For 11 films that contain aluminium, the surface energy and mean nearest-neighbour distance were calculated with EAM in LAMMPS 22 Jul 2025, and the results are collected in the following table.

```
crystal        crystal structure    film  surface energy (J/m²)  mean nearest-neighbour distance (Å)
Al4Cu(110)                I4/mmm   4.0 Å                   1.15                               2.6199
ZrAl2(10-10)            P6_3/mmc   9.2 Å                   1.16                               2.7825
AlCu3(111)            Cu3Au type   4.3 Å                   1.40                               2.5232
AlCo(110)              CsCl type   7.9 Å                   2.84                               2.4015
Al5Ni2(100)                 C2/m   4.4 Å                   1.47                               2.4631
Ti2AlCu(110)                Pmmm   7.0 Å                   1.27                               2.7593
Al2Cu(010)                  Cmmm   5.8 Å                   1.30                               2.6057
Al4Ni3(001)                 C2/m   9.0 Å                   1.64                               2.3914
AlCu(100)                   C2/m   4.0 Å                   1.20                               2.4806
Al2CoNi2(010)               Imm2   5.3 Å                   2.41                               2.4516
MgAl2(10-11)               P-3m1  10.1 Å                   0.69                               2.8816
```

A tendency is seen for the mean nearest-neighbour distance to decrease as the surface energy increases: crystals with a higher surface energy mostly show a smaller mean nearest-neighbour distance. Comparison of Al2Cu(010) with AlCu(100) shows a departure from this pattern. The surface energy of Al2Cu(010) is higher (1.30 J/m² compared with 1.20 J/m²), whereas its mean nearest-neighbour distance is larger (2.6057 Å compared with 2.4806 Å). Of all entries, the mean nearest-neighbour distance of MgAl2(10-11) is the largest, with 2.8816 Å. The mean nearest-neighbour distance of Al4Ni3(001) is the smallest, with 2.3914 Å.